# Calculated mean nearest-neighbour distance and work function of films that contain vanadium

The table lists mean nearest-neighbour distance and work function for 11 films that contain vanadium, all calculated with PBEsol in GPAW.

| crystal | crystal structure | film | mean nearest-neighbour distance (Å) | work function (eV) |
|---|---|---|---|---|
| V3P2Se(10-10) | – | 8 Å, Se at the surface | 2.3386 | 4.3 |
| Ta2V(001) | Fmmm | 13.3 Å | 2.6217 | 4.9 |
| VCrW(001) | – | 13 Å, Cr at the surface | 2.4386 | 4.5 |
| VW(010) | Cmmm | 8.8 Å | 2.6061 | 4.9 |
| VGaC2(11-20) | P3m1 | 8.4 Å | 1.8840 | 4.2 |
| VAu4(110) | I4/m | 13.6 Å | 2.7806 | 5.0 |
| Ti3V2C5(001) | – | 11 Å, V at the surface | 2.0348 | 4.3 |
| VNiSi(110) | half-Heusler | 5.7 Å | 2.2987 | 4.7 |
| VSiC2(11-20) | P3m1 | 4.7 Å | 1.8473 | 4.6 |
| NbVC(010) | P2_1/m | 7.5 Å | 2.0211 | 3.5 |
| NbV3C2(10-10) | – | 10 Å, Nb at the surface | 2.0100 | 3.5 |

Crystals with a larger mean nearest-neighbour distance mostly have a larger work function as well, though not without exceptions. NbVC(010) runs against this: its mean nearest-neighbour distance is larger than that of VSiC2(11-20) (2.0211 Å against 1.8473 Å), yet its work function, 3.5 eV, is smaller than the 4.6 eV of VSiC2(11-20). For the 5 crystals that contain carbon, the mean work function comes to 4.0 eV. The other crystals give a mean of 4.7 eV.